# Calculated transverse speed of sound, shear modulus and Poisson's ratio of crystals of space group Cm that contain arsenic

This table gives transverse speed of sound, shear modulus and Poisson's ratio for 18 crystals of space group Cm that contain arsenic. None of these values are measured. They come from PET-OMAD-S calculations carried out in UPET.

\begin{tabular}{lrrr}
\hline
crystal & transverse speed of sound (km/s) & shear modulus (GPa) & Poisson's ratio \\
\hline
Ga2InBi2As & 1.658 & 18.79 & 0.31 \\
AlIn5Sb4As2 & 1.965 & 21.09 & 0.30 \\
Sc2AsN & 2.381 & 22.24 & 0.39 \\
In4SbAs2P & 2.076 & 23.51 & 0.30 \\
GaIn5As3P3 & 2.352 & 28.47 & 0.30 \\
Al2GaIn2SbAs4 & 2.410 & 28.66 & 0.28 \\
Al4GaSb4As & 2.587 & 29.66 & 0.26 \\
Al5Sb4As & 2.679 & 29.91 & 0.27 \\
Al4Ga2Sb3As3 & 2.624 & 31.02 & 0.27 \\
AlGa2In2As3P2 & 2.607 & 32.49 & 0.29 \\
AlGaIn4AsP5 & 2.692 & 32.80 & 0.29 \\
Al3SbAs2 & 2.892 & 33.00 & 0.27 \\
Al4SbAs2P & 3.068 & 33.92 & 0.28 \\
Al3Ga3InAs7 & 2.695 & 34.04 & 0.27 \\
AlGa6Sb2As5 & 2.563 & 34.10 & 0.26 \\
Ga4SbAs2P & 2.633 & 35.82 & 0.26 \\
Al6As5P & 3.255 & 37.04 & 0.27 \\
Al5Ga2As6P & 3.054 & 37.15 & 0.27 \\
\hline
\end{tabular}

The transverse speed of sound and the shear modulus tend to go together in this table: a higher transverse speed of sound usually comes with a higher shear modulus. The trend does not hold for Al5Sb4As and AlGa6Sb2As5. The transverse speed of sound is 2.679 km/s for Al5Sb4As and 2.563 km/s for AlGa6Sb2As5, while the shear modulus is 29.91 GPa and 34.10 GPa respectively, so the shear modulus of Al5Sb4As is lower. Al3SbAs2 and Ga4SbAs2P do not follow the tendency either. Although the transverse speed of sound of Al3SbAs2 is higher (2.892 km/s versus 2.633 km/s), Al3SbAs2 has a shear modulus that is lower than that of Ga4SbAs2P, 33.00 GPa versus 35.82 GPa. Of the crystals in the table, 13 contain aluminium. Their mean shear modulus is 31.91 GPa, while the others average 25.77 GPa. Al5Ga2As6P has the highest shear modulus in the table (37.15 GPa), and Ga2InBi2As the lowest (18.79 GPa). Take the series Al4SbAs2P 33.92 GPa, Ga4SbAs2P 35.82 GPa, In4SbAs2P 23.51 GPa. Only one element is exchanged, going down its group, yet the shear modulus goes up at some steps and down at others.